**Net spin moment per atom and formation energy across crystals that contain germanium**

The net spin moment per atom and formation energy below were calculated for 16 crystals that contain germanium with PBE, using VASP.

| crystal | net moment per atom (μB) | formation energy (eV/atom) |
|---|---|---|
| Sc9Ni5Ge8 (Immm) | 0.00 | −0.77 |
| Lu2CoGe2 (C2/m) | 0.00 | −0.74 |
| Y2Co3Ge5 (C2/c) | 0.06 | −0.59 |
| Lu4FeGe8 (Pmm2) | 0.07 | −0.53 |
| Ti4Mn2Si2Ge3 (Ibam) | 0.00 | −0.40 |
| Ta4CrSiGe2 (I4/mcm) | 0.00 | −0.39 |
| HfMn6Si2Ge4 (P6/mmm) | 0.00 | −0.34 |
| Fe5Si2Ge (Pbam) | 0.57 | −0.20 |
| CoGe3As3 (P2_1) | 0.00 | −0.12 |
| VOsGe (Cm) | 0.14 | −0.12 |
| Mn6InGeC2 (P4/mmm) | 0.87 | −0.08 |
| Na3Mg3FeGe4 (P6_3mc) | 0.15 | −0.05 |
| Mn6AgGe4 (R-3m) | 1.32 | 0.01 |
| TiGe3 (Pm-3n) | 0.09 | 0.02 |
| MgCo4Ge (P-6m2) | 0.65 | 0.12 |
| In2Co21Ge6 (Fm-3m) | 0.74 | 0.15 |

Where the net spin moment per atom is larger, the formation energy is usually higher too. Not all crystals follow this. Lu4FeGe8 has a larger net spin moment per atom than CoGe3As3 (0.07 μB against 0.00 μB) but a lower formation energy (−0.53 eV/atom against −0.12 eV/atom). Likewise, Y2Co3Ge5 has a larger net spin moment per atom than HfMn6Si2Ge4 (0.06 μB against 0.00 μB), yet its formation energy is lower, at −0.59 eV/atom against −0.34 eV/atom.